The formation energy, mean nearest-neighbour distance, density and density of states near the Fermi level of crystals of two elements

The 6 crystals of two elements in the table below were calculated with PBEsol in VASP 6.6.1, and for each we give the formation energy, mean nearest-neighbour distance, density and density of states near the Fermi level.

```json
[
  {"crystal": "Pd2Pt3", "structure": "C2/m", "formation energy (eV/atom)": -0.03, "mean nearest-neighbour distance (Å)": 2.73, "density (g/cm³)": 17.9, "DOS within 0.2 eV of the Fermi level (states/eV per atom)": 1.80},
  {"crystal": "ZrAs", "structure": "rock salt", "formation energy (eV/atom)": -1.15, "mean nearest-neighbour distance (Å)": 2.70, "density (g/cm³)": 7.0, "DOS within 0.2 eV of the Fermi level (states/eV per atom)": 0.50},
  {"crystal": "ThOs2", "structure": "cubic Laves", "formation energy (eV/atom)": -0.23, "mean nearest-neighbour distance (Å)": 2.86, "density (g/cm³)": 18.2, "DOS within 0.2 eV of the Fermi level (states/eV per atom)": 0.85},
  {"crystal": "Ru3Si2", "structure": "P-6m2", "formation energy (eV/atom)": -0.14, "mean nearest-neighbour distance (Å)": 2.41, "density (g/cm³)": 8.3, "DOS within 0.2 eV of the Fermi level (states/eV per atom)": 1.02},
  {"crystal": "FeCo2", "structure": "P-3m1", "formation energy (eV/atom)": 0.05, "mean nearest-neighbour distance (Å)": 2.44, "density (g/cm³)": 9.0, "DOS within 0.2 eV of the Fermi level (states/eV per atom)": 1.08},
  {"crystal": "Sn2O", "structure": "I4_1/amd", "formation energy (eV/atom)": -0.59, "mean nearest-neighbour distance (Å)": 2.39, "density (g/cm³)": 7.3, "DOS within 0.2 eV of the Fermi level (states/eV per atom)": 0.26}
]
```

The density of states near the Fermi level is highest for Pd2Pt3 (1.80 states/eV per atom) and lowest for Sn2O (0.26 states/eV per atom). Crystals with a higher formation energy tend to have a higher density of states near the Fermi level as well, though not necessarily without exceptions. The trend does not hold for FeCo2 and Pd2Pt3. Although the formation energy of FeCo2 is higher (0.05 eV/atom versus -0.03 eV/atom), its density of states near the Fermi level (1.08 states/eV per atom) is lower than that of Pd2Pt3 (1.80 states/eV per atom).